Here we look at 13 crystals of space group R-3. Their formation energy, mean nearest-neighbour distance and minimum direct gap were calculated in the unnamed code with PBEsol, and the table below shows the results. The column with the mean atomic mass is derived from the formula and does not come from the calculations.

```
crystal   formation energy (eV/atom)  mean nearest-neighbour distance (Å)  minimum direct gap (eV)  mean atomic mass (u)
La2O3                        -3.3668                               2.3712                      3.8                 65.16
MgHfO3                       -3.1917                               2.0315                      5.0                 50.16
ScAl3O6                      -3.1145                               1.8845                      5.2                 22.19
NbGaF6                       -2.7571                               1.9904                      3.3                 34.58
ZrZnO3                       -2.5722                               2.0347                      4.0                 40.92
GaInF6                       -2.5690                               1.9207                      4.5                 37.32
SiPbB2O6                     -2.3048                               1.5382                      4.7                 35.29
ZnSiO3                       -2.2502                               1.8167                      4.1                 28.29
LiSbO3                       -1.7173                               2.0017                      3.2                 35.34
KSbO3                        -1.6690                               2.1225                      3.1                 41.77
NaBiO3                       -1.2087                               2.1543                      1.4                 55.99
YCu3Se3                      -0.7465                               2.4582                      0.9                 73.78
YCu3Te3                      -0.4950                               2.6241                      1.0                 94.62
```

As a rule, though not without exceptions, the crystals whose mean atomic mass is higher are also those whose mean nearest-neighbour distance is larger. Not every pair follows the trend. Compare SiPbB2O6 and ScAl3O6: the mean atomic mass is 35.29 u for SiPbB2O6 and 22.19 u for ScAl3O6, while the mean nearest-neighbour distance is 1.5382 Å and 1.8845 Å, so here the mean nearest-neighbour distance is smaller for the crystal whose mean atomic mass is higher. As for the mean nearest-neighbour distance, the two ends of the range are marked by YCu3Te3 with 2.6241 Å and by SiPbB2O6 with 1.5382 Å.